**Lattice parameters c for crystals of space group C222_1**

Calculated values of lattice parameters c are reported here for 7 crystals of space group C222_1. They were obtained with SIESTA at the PBEsol level. The mean atomic mass listed in the table is not a calculated quantity but follows directly from the chemical formula.

```
crystal	mean atomic mass (u)	c (Å)
GePb3C2	120	5.69
AlGaInAs3	73	5.83
In3SbP2	88	6.13
SnPb3C2	127	5.84
Li2AlGaO4	22	6.39
Ba2Si3Ge	72	6.57
SrMnO3	38	9.09
```

The values of lattice parameter c span the interval between 5.69 Å, for GePb3C2, and 9.09 Å, for SrMnO3. As a rule, though not in every case, the mean atomic mass is lower for crystals whose lattice parameter c is larger. The trend does not hold for In3SbP2 and AlGaInAs3. The lattice parameter c is larger for In3SbP2 (6.13 Å) than for AlGaInAs3 (5.83 Å), but the mean atomic mass of In3SbP2, 88 u, is higher than the 73 u of AlGaInAs3. AlGaInAs3 and SnPb3C2 have almost the same lattice parameter c (5.83 Å and 5.84 Å) but clearly different values of mean atomic mass (73 u and 127 u).